Using VASP with SCAN, we calculated the minimum optical phonon frequency and band gap for 15 crystals that contain arsenic. The table shows what came out.

| crystal | structure | min. optical phonon at Γ (cm⁻¹) | band gap (eV) |
|---|---|---|---|
| AlBAsN | R3m | 181 | 0.58 |
| NaLi2As | Heusler | 165 | 1.65 |
| Al4As3P | P-43m | 106 | 1.65 |
| MgBe2As2 | P-3m1 | 104 | 0.79 |
| Al2GaAsP2 | I-4m2 | 103 | 1.82 |
| Al4SbAs3 | P-43m | 92 | 1.01 |
| Al2SbAs | P-4m2 | 88 | 0.97 |
| AlAs | wurtzite | 80 | 2.04 |
| AlGaSbAs | P3m1 | 72 | 0.00 |
| Al2BAsP2 | I-4m2 | 65 | 1.02 |
| AlInAs2 | P-4m2 | 55 | 1.08 |
| Al3SbAs2 | P3m1 | 54 | 0.98 |
| Al2InAsP2 | I-4m2 | 33 | 1.81 |
| GaAs | wurtzite | 31 | 0.67 |
| Ag2PbAsI | P3m1 | -47 | 0.62 |

In this table the minimum optical phonon frequency and the band gap are not related in any clear way. Compare Al4As3P and MgBe2As2. Their minimum optical phonon frequencies are close, at 106 cm⁻¹ and 104 cm⁻¹, while the band gap is 1.65 eV for Al4As3P and 0.79 eV for MgBe2As2.

When a phonon frequency in this table has a minus sign, it is an imaginary frequency. That is a sign that the structure, as given, is not stable.